Elastic constant C33, minimum optical phonon frequency and elastic constant C44 for a set of crystals of space group R-3m that contain silicon

We report the elastic constant C33, minimum optical phonon frequency and elastic constant C44 of 7 crystals of space group R-3m that contain silicon, calculated at the PET-OMat-S level with UPET 0.3.1.

```
crystal     C33 (GPa)  min. optical phonon at Γ (cm⁻¹)  C44 (GPa)
Hf2SiC            259                            116.6         67
HfSi5N8           477                            110.0        187
LaCu2Si           104                            105.9         29
Co3Ni2Si10        244                             64.8         51
Co3Pd2Si10        170                             44.4         46
Hf5SiN8           329                            −53.4         63
ZrSiS4             80                           −207.8         24
```

Crystals with a higher elastic constant C44 tend to have a higher elastic constant C33 as well. Compare Hf2SiC and Hf5SiN8: the elastic constant C44 is higher for Hf2SiC (67 GPa against 63 GPa), while the elastic constant C33 of Hf2SiC is lower (259 GPa against 329 GPa). On average, the elastic constant C33 is 355 GPa for the 3 crystals that contain hafnium and 150 GPa for the others.

Negative entries in the table of phonon frequencies stand for imaginary frequencies. Where they occur, the structure is not stable in the form considered.